Calculated maximum atomic spin moment and density of states near the Fermi level for point defects in crystals that contain manganese

The maximum atomic spin moment and density of states near the Fermi level of 9 point defects in crystals that contain manganese are tabulated below. I obtained them from calculations with LDA, carried out in CP2K. Structural relaxation was done separately, with PBEsol, before the calculations reported here.

| crystal | crystal structure | defect | max. spin moment of an atom (μB) | DOS within 0.4 eV of the Fermi level (states/eV per atom) |
|---|---|---|---|---|
| MnTe | NiAs type | Te interstitial, cell of 37 atoms | 4.179 | 0.5 |
| Mn3Ge | Cu3Au type | 25% Si | 1.798 | 1.1 |
| MnB2 | P6/mmm | B vacancy, cell of 23 atoms | 2.298 | 0.3 |
| Mn2SO | R-3m | O vacancy, cell of 27 atoms | 4.197 | 0.6 |
| MnCuSb | I-4m2 | Mn-on-Sb antisite, cell of 24 atoms | 4.234 | 0.4 |
| Mn3Te2Se | P-3m1 | Te-on-Mn antisite (next to 6 Te), cell of 24 atoms | 4.390 | 0.7 |
| Mg2MnB6 | C2/m | H interstitial, cell of 28 atoms | 2.778 | 0.3 |
| Na2Mn2AsP | P4mm | O-doped, cell of 24 atoms | 2.328 | 0.6 |
| MnAlGe | P4/nmm | 12.5% Sn | 2.202 | 0.6 |

Density of states near the Fermi level and maximum atomic spin moment do not appear to be related in any obvious way here. The Te-on-Mn antisite in Mn3Te2Se has the largest maximum atomic spin moment in the table, at 4.390 μB, and Mn3Ge with 25% Si the smallest maximum atomic spin moment, at 1.798 μB.